# Formation energy, density and mean nearest-neighbour distance in crystals of space group Pmmn, computed values

For 10 crystals of space group Pmmn, formation energy, density and mean nearest-neighbour distance were computed using PET-OMat-S in UPET, and the results are collected below.

```
crystal	formation energy (eV/atom)	density (g/cm³)	mean nearest-neighbour distance (Å)
ScAlN2	-1.54	4.128	2.085
V2S5	-0.52	2.279	2.141
Ti2SiC	-0.60	4.250	2.189
Hf2SiC	-0.68	10.463	2.342
Zr2SiC	-0.69	5.686	2.374
WMoSi4	-0.41	7.964	2.606
Cu3Sn	0.00	8.875	2.623
ZrTiSi2	-0.56	4.844	2.626
AgPd	-0.05	10.799	2.811
AgAu	-0.05	14.167	2.912
```

Sorting by formation energy puts the crystals roughly, but not strictly, in order of rising mean nearest-neighbour distance. Compare V2S5 with Zr2SiC. The formation energy of V2S5 is -0.52 eV/atom, that of Zr2SiC -0.69 eV/atom, and yet the mean nearest-neighbour distance of V2S5 (2.141 Å) is smaller than that of Zr2SiC (2.374 Å).

Here too the tendency breaks down. With -0.41 eV/atom, WMoSi4 has a higher formation energy than ZrTiSi2 (-0.56 eV/atom). Its mean nearest-neighbour distance of 2.606 Å is nonetheless smaller than the 2.626 Å found for ZrTiSi2. The series Ti2SiC -0.60 eV/atom, Zr2SiC -0.69 eV/atom, Hf2SiC -0.68 eV/atom follows one element down its group, and the formation energy goes up and down. At 0.00 eV/atom, the formation energy of Cu3Sn is the highest in the set, while ScAlN2 sits at the bottom with -1.54 eV/atom.